## Calculated Debye temperature and volume per atom for elemental crystals

For 11 elemental crystals, the Debye temperature and volume per atom given here were computed at the optB88-vdW level using VASP 6.6.1.

```
crystal  structure  elastic Debye temperature (K)  volume per atom (Å³)
Zr             fcc                          257.6                 22.92
Mo             bcc                          446.4                 15.83
Ge        P4_32_12                          321.2                 22.04
Al             fcc                          351.9                 16.64
Fe             bcc                          487.3                 11.23
Ge        P6_3/mmc                          319.0                 24.35
Ti             hcp                          393.5                 17.02
Te          P3_121                          169.0                 34.70
Pd             fcc                          258.9                 15.24
Hf             fcc                          219.4                 22.10
Co             fcc                          491.2                 10.78
```

The highest Debye temperature in the table belongs to Co (491.2 K), and the lowest to Te (169.0 K). There is a general tendency for the Debye temperature to decrease as the volume per atom increases, with some departures from it. One departure concerns Ti and Pd. The volume per atom is 17.02 Å³ for Ti and 15.24 Å³ for Pd, while the Debye temperature is 393.5 K and 258.9 K respectively, so the Debye temperature of Ti is higher despite the larger volume per atom.